Maximum atomic spin moment and maximum gap near the Fermi level in point defects in crystals that contain germanium

Using GPAW and PBEsol, I worked out the maximum atomic spin moment and maximum gap near the Fermi level of 9 point defects in crystals that contain germanium. The results are gathered in the table. The geometries were relaxed beforehand, using PBE.

```
crystal  crystal structure                        defect  max. spin moment of an atom (μB)  max. gap near the Fermi level (eV)
CrGeTe3                  –                  25% V, sheet                              2.89                                 0.3
Ge3N4               P6_3/m  Ge vacancy, cell of 27 atoms                              0.35                                 1.0
Si5GeN8                 Pm    Se-doped, cell of 28 atoms                              0.12                                 1.0
Si2GeN4                 Cc    Sb-doped, cell of 28 atoms                              0.16                                 1.4
SiGe5N8                I-4                        20% Ga                              0.06                                 1.8
Zr3GeO8              I-42m                       16.7% V                              0.92                                 2.0
HfGeO4              I4_1/a    Nb-doped, cell of 24 atoms                              0.72                                 2.8
SiGeO4                P2_1     B-doped, cell of 24 atoms                              0.19                                 3.6
Si2GeO6                 C2     B-doped, cell of 36 atoms                              0.16                                 4.1
```

The largest maximum gap near the Fermi level in the table belongs to B-doped Si2GeO6, at 4.1 eV, and the smallest to CrGeTe3 with 25% V, at 0.3 eV. I looked for a link between the maximum gap near the Fermi level and the maximum atomic spin moment in these crystals and did not find a clear one. On average, the maximum gap near the Fermi level is 3.1 eV for the 4 crystals that contain oxygen and 1.1 eV for the rest.